## Crystals with the rock-salt structure: calculated Young's modulus and Poisson's ratio

Below are 9 crystals with the rock-salt structure with their Young's modulus and Poisson's ratio, as calculated using VASP with revTPSS.

```
crystal  Young's modulus (GPa)  Poisson's ratio
HfN                        412             0.26
ScN                        392             0.18
InN                        262             0.25
ScSb                        97             0.27
ScBi                        85             0.28
PbS                         79             0.28
InAs                        72             0.33
PbSe                        72             0.27
RbF                         35             0.29
```

- At the top of the Poisson's ratio range sits InAs with 0.33. At the bottom is ScN with 0.18.
- Poisson's ratio and Young's modulus tend to move in opposite directions here, with some exceptions.
- One exception: ScBi has the higher Poisson's ratio (0.28 against 0.27 for PbSe), yet its Young's modulus (85 GPa) is higher than that of PbSe (72 GPa).
- Mean Poisson's ratio: 0.23 for the 3 crystals that contain nitrogen, 0.29 for all others.